For 8 crystals of space group P3m1 that contain phosphorus, the table gives the minimum direct gaps as calculated with LDA in PySCF. The crystal structures were relaxed beforehand with PBEsol, a different method from the one used for these values. Mean atomic masses come straight from the formula, not from the calculations.

```json
[
  {"crystal": "B3Sb2P", "minimum direct gap (eV)": 1.07, "mean atomic mass (u)": 51},
  {"crystal": "Al3AsP2", "minimum direct gap (eV)": 2.30, "mean atomic mass (u)": 36},
  {"crystal": "NaLi5P2", "minimum direct gap (eV)": 1.63, "mean atomic mass (u)": 15},
  {"crystal": "AlIn3AsP3", "minimum direct gap (eV)": 0.42, "mean atomic mass (u)": 67},
  {"crystal": "Al2GaIn3P6", "minimum direct gap (eV)": 0.68, "mean atomic mass (u)": 54},
  {"crystal": "B2PN", "minimum direct gap (eV)": 1.12, "mean atomic mass (u)": 17},
  {"crystal": "AlGa3AsP3", "minimum direct gap (eV)": 0.91, "mean atomic mass (u)": 50},
  {"crystal": "AlBP2", "minimum direct gap (eV)": 1.24, "mean atomic mass (u)": 25}
]
```

For the minimum direct gap, the extremes are Al3AsP2 at 2.30 eV and AlIn3AsP3 at 0.42 eV. In most cases, a crystal with a higher mean atomic mass has a smaller minimum direct gap. Against this tendency, Al3AsP2 has a higher mean atomic mass than B2PN (36 u against 17 u) and still a larger minimum direct gap (2.30 eV against 1.12 eV).

Whether each of these crystals can be made is not shown by calculations of this kind, and a few of them exist only on paper.